Minimum direct gap, minimum optical phonon frequency and bulk modulus of crystals that contain tin

The minimum direct gap, minimum optical phonon frequency and bulk modulus of 12 crystals that contain tin are tabulated below. I obtained them from calculations with PBE, carried out in CP2K 2026.2.

| crystal | structure | minimum direct gap (eV) | min. optical phonon at Γ (cm⁻¹) | bulk modulus (GPa) |
|---|---|---|---|---|
| SnC7 | P-43m | 1.65 | 322.1 | 265 |
| TiSi2SnO8 | Immm | 1.77 | 122.1 | 220 |
| SiSn3O8 | R-3 | 0.69 | 96.7 | 193 |
| Si5Ge6Sn | C2 | 0.60 | 75.3 | 67 |
| Sn2PbC3 | P3m1 | 0.38 | 69.0 | 103 |
| Si3GeSn2 | Imm2 | 0.24 | 58.5 | 59 |
| SnSiO4 | I-4m2 | 2.22 | 58.0 | 160 |
| Si4Ge5Sn | Cm | 0.50 | 56.0 | 66 |
| ZnSnTeSe | R3m | 0.28 | 24.0 | 33 |
| SnPb6Se7 | R-3 | 0.29 | 15.7 | 47 |
| Cs2SnPbCl6 | P4/mmm | 1.45 | −51.9 | 22 |
| TiSnPb2O6 | Fm-3m | 2.31 | −127.9 | 152 |

I see a tendency for the bulk modulus to follow the minimum optical phonon frequency: where the minimum optical phonon frequency is higher, the bulk modulus is mostly higher too. One exception is Si3GeSn2: its minimum optical phonon frequency is higher than that of TiSnPb2O6 (58.5 cm⁻¹ against −127.9 cm⁻¹), yet its bulk modulus is lower (59 GPa against 152 GPa). A close match in minimum optical phonon frequency does not mean a close match in bulk modulus. Si3GeSn2 (58.5 cm⁻¹) and SnSiO4 (58.0 cm⁻¹) show this, with bulk moduli of 59 GPa and 160 GPa. Averaged over the 4 crystals that contain oxygen, the bulk modulus is 181 GPa, against 83 GPa for the rest. In the phonon table below, I list imaginary frequencies as negative numbers. Any negative entry means the structure is not stable in this form.